Band gap and ionisation energy for a set of films that contain oxygen

The table lists the band gap and ionisation energy of 14 films that contain oxygen. All values were calculated with RPBE in SIESTA. All structures had first been relaxed with PBEsol.

```
crystal          crystal structure    film  band gap (eV)  ionisation energy (eV)
TiGeO4(100)                   Cmmm   9.6 Å          1.103                    7.26
AlIn2Cu3O6(100)               C2/m  10.1 Å          0.382                    4.68
Mg5ZnO6(100)                  C2/m  12.7 Å          3.566                    4.73
TaCuO3(11-20)                 R-3c   7.8 Å          1.399                    5.39
KBrO4(001)                  I4_1/a   9.8 Å          3.283                    7.18
InCu3O2(0001)                 R-3m   6.5 Å          0.956                    4.58
Ti3Zn2O8(0001)                R-3m   9.4 Å          2.519                    6.54
NaScO2(11-20)                 R-3m   9.4 Å          3.396                    4.09
ZrHfO4(110)                 I4_1/a   7.1 Å          3.582                    5.56
ZrO2(100)                 P4_2/nmc   5.4 Å          2.570                    4.32
Mg4ZnO5(001)                  Immm   7.5 Å          1.687                    4.05
Al2O3(10-11)                  R-3c   3.9 Å          3.466                    6.90
TiO2(010)                   P2_1/c   9.7 Å          2.001                    3.71
Ga2O3(100)                    C2/m  11.9 Å          2.321                    6.85
```

Of all crystals in the table, TiGeO4(100) has the highest ionisation energy, at 7.26 eV. The lowest ionisation energy belongs to TiO2(010), at 3.71 eV. The data give no clear trend between the ionisation energy and the band gap. AlIn2Cu3O6(100) and Mg5ZnO6(100) have nearly the same ionisation energy, 4.68 eV and 4.73 eV. Their band gap differs clearly, 0.382 eV against 3.566 eV.